The Poisson's ratio, transverse speed of sound, minimum optical phonon frequency and volume per atom given here for 12 crystals of space group Pmmm that contain silicon were obtained by calculation, using PET-OMat-S as implemented in UPET.

| crystal | Poisson's ratio | transverse speed of sound (km/s) | min. optical phonon at Γ (cm⁻¹) | volume per atom (Å³) |
|---|---|---|---|---|
| Hf2TiTaSi4 | 0.348 | 2.287 | -26.0 | 16.522 |
| HfNbSi2 | 0.318 | 2.695 | -84.7 | 16.783 |
| Ta3Si5 | 0.260 | 3.210 | -87.0 | 15.467 |
| ZrTiTa2Si4 | 0.354 | 2.489 | -56.9 | 16.155 |
| Ti2V2PdSi3 | 0.326 | 3.259 | 105.7 | 13.897 |
| Ti8Si7Ge | 0.310 | 3.422 | 74.1 | 14.901 |
| ZrNbNi2Si4 | 0.404 | 2.227 | -169.4 | 14.363 |
| Hf2TiNbSi4 | 0.343 | 2.466 | -31.0 | 16.561 |
| Ti3NbSi2Ge2 | 0.354 | 2.674 | -44.1 | 15.804 |
| ZrTiSi2 | 0.365 | 2.634 | -79.2 | 16.483 |
| Ti2V2Si3Ge | 0.344 | 3.090 | 22.5 | 14.214 |
| Ti2ZnSi | 0.339 | 2.922 | 121.2 | 14.971 |

- As a general tendency, the Poisson's ratio is lower where the transverse speed of sound is higher.
- Ti3NbSi2Ge2 and Hf2TiNbSi4 go against this tendency. The transverse speed of sound of Ti3NbSi2Ge2 (2.674 km/s) is higher than that of Hf2TiNbSi4 (2.466 km/s), yet its Poisson's ratio (0.354) is higher than the Poisson's ratio of Hf2TiNbSi4 (0.343).
- For the 3 crystals in the table that contain zirconium, the transverse speed of sound averages 2.450 km/s, while the remaining crystals average 2.892 km/s.

A few of the phonon frequencies below carry a negative sign. This means they are imaginary, so the structure in question is not stable as it stands.